Gap between filled and empty levels and maximum atomic spin moment of point defects in crystals that contain oxygen

We look at the gap between filled and empty levels and maximum atomic spin moment of 15 point defects in crystals that contain oxygen. The numbers are calculated, not measured. The method is HSE06@PBE, and the program is GPAW 26.7.0. The crystal structures were relaxed beforehand with LDA.

| crystal | crystal structure | defect | gap between filled and empty levels (eV) | max. spin moment of an atom (μB) |
|---|---|---|---|---|
| ZrO2 | P4_2/nmc | P-doped, cell of 24 atoms | 1.23 | 0.22 |
| ZrHfO4 | P-4m2 | 12.5% N | 1.86 | 0.27 |
| ZrGeO4 | F222 | As-doped, +1.5% biaxial strain in the (110) plane, cell of 30 atoms | 1.79 | 0.30 |
| Si2CO6 | C2 | N-doped, cell of 36 atoms | 2.79 | 0.19 |
| GeO2 | P3_221 | Ge vacancy, cell of 26 atoms | 2.28 | 0.63 |
| Rb3TaO8 | I-42m | N-doped, cell of 24 atoms | 3.22 | 0.25 |
| Y2O3 | R-3c | As-doped, cell of 30 atoms | 1.20 | 0.27 |
| SnO2 | rutile | 12.5% N, +3% biaxial strain in the (001) plane | 2.70 | 0.31 |
| Zr3HfO8 | Pmm2 | N-doped, cell of 24 atoms | 1.53 | 0.23 |
| LiAlC2O6 | R-3 | P-doped, cell of 40 atoms | 2.48 | 0.32 |
| LiAsO3 | R-3 | As vacancy, cell of 39 atoms | 0.97 | 0.40 |
| Ta2O5 | Cmmm | 10% N | 2.38 | 0.24 |
| Al2O3 | C2/m | Zr-doped, cell of 30 atoms | 1.66 | 0.50 |
| CaZrO3 | P3m1 | Zr vacancy, +2% biaxial strain in the (0001) plane, cell of 29 atoms | 1.95 | 0.49 |
| CaHf2O5 | Cmcm | N-doped, cell of 32 atoms | 2.38 | 0.27 |

Compare the gap between filled and empty levels with the maximum atomic spin moment. No clear pattern connects the two in this table. The maximum atomic spin moment is largest for the Ge vacancy in GeO2 (0.63 μB). It is smallest for N-doped Si2CO6 (0.19 μB).